## Table: density, density of states near the Fermi level and volume per atom of crystals of space group I4/mmm

For 10 crystals of space group I4/mmm, we calculated the density, density of states near the Fermi level and volume per atom with PBEsol, using Quantum ESPRESSO. The results are collected in the following table.

```
crystal     density (g/cm³)  DOS within 0.2 eV of the Fermi level (states/eV per atom)  volume per atom (Å³)
AlAu2                  14.5                                                       0.24                  16.1
LaReBiSb               10.9                                                       0.79                  25.0
In2Hg                   9.7                                                       0.43                  24.5
LaFe2P2                 6.8                                                       0.69                  15.3
SrPd2Si2                6.5                                                       0.56                  18.1
CaPd2P2                 6.4                                                       0.36                  16.3
YNi2B2C                 6.3                                                       0.48                  10.5
ZrTi2C3                 5.6                                                       0.14                  10.9
Ca2CuCl2O2              3.8                                                       0.12                  15.6
V2Se5                   3.5                                                       0.74                  33.3
```

AlAu2 has the highest density of all entries (14.5 g/cm³), while V2Se5 has the lowest (3.5 g/cm³). If you sort the crystals by density of states near the Fermi level, the density does not rise or fall in any clear pattern.